## The change in volume per atom and distance to the site's neighbours of point defects in crystals that contain mercury

The table below lists the change in volume per atom and distance to the site's neighbours of 19 point defects in crystals that contain mercury, all calculated with PBEsol in Quantum ESPRESSO.

```
crystal      crystal structure                                                              defect  change in volume (%)  mean distance to neighbours (Å)
CdHgS2                    P3m1                                                              25% Br                11.155                             2.92
Zn2BeHg3S6                  Cm                                                             16.7% I                 8.796                             2.94
Cd2Hg5Te7                  R3m                                                              20% In                 2.182                             2.88
MgHgSe2                   P3m1                                          Sb-doped, cell of 36 atoms                 1.994                             2.78
HgZnTe2                    R3m                                                              25% In                 1.829                             2.90
HgCdSe2                   P3m1                                                              25% In                 1.629                             2.65
Hg5TeS4                  I-4m2                                                              25% As                 1.359                             2.60
Zn3Hg3Se2S4               P3m1                                          Br-doped, cell of 36 atoms                 1.208                             2.92
HgS                     P6_3mc                                           F-doped, cell of 36 atoms                 1.129                             2.88
Hg8Se3S5                  P3m1                                                              20% As                 0.818                             2.59
Hg2TeSe                    R3m                                          In-doped, cell of 28 atoms                 0.673                             2.71
Zn3HgS4                   P3m1                                                            5.56% Au                 0.338                             2.45
ZnHgSe2                    R3m  Ga-doped, −1% biaxial strain in the (0001) plane, cell of 28 atoms                -0.370                             2.44
Zn3HgTe4                  Amm2                                                            6.25% Sb                -0.427                             2.63
Cd2HgSeS2                 P3m1                                          Ga-doped, cell of 24 atoms                -0.430                             2.42
Zn3Hg3Te5S                P3m1                                                            16.7% Cu                -1.393                             2.58
HgTe                  wurtzite                                          As-doped, cell of 36 atoms                -1.460                             2.57
ZnHg4Se5                   R3m                                                              25% Ga                -1.790                             2.53
KHgSb                 P6_3/mmc                                                              25% Se                -3.697                             2.78
```

Of all the crystals in the table, CdHgS2 with 25% Br has the largest change in volume per atom, at 11.155 %, and KHgSb with 25% Se has the smallest, at -3.697 %. Crystals with a larger distance to the site's neighbours tend to have a larger change in volume per atom as well. One exception is KHgSb with 25% Se. Its distance to the site's neighbours of 2.78 Å is larger than the 2.45 Å of Zn3HgS4 with 5.56% Au, but its change in volume per atom, at -3.697 %, is smaller than that of Zn3HgS4 with 5.56% Au, at 0.338 %. Likewise, when Br-doped Zn3Hg3Se2S4 is compared with Sb-doped MgHgSe2, the distance to the site's neighbours is larger for Br-doped Zn3Hg3Se2S4 (2.92 Å, against 2.78 Å for Sb-doped MgHgSe2), but the change in volume per atom of Br-doped Zn3Hg3Se2S4 is smaller than that of Sb-doped MgHgSe2, with 1.208 % against 1.994 %. Although CdHgS2 with 25% Br and HgZnTe2 with 25% In share almost the same distance to the site's neighbours, 2.92 Å and 2.90 Å, the change in volume per atom of CdHgS2 with 25% Br is 11.155 % and that of HgZnTe2 with 25% In is 1.829 %.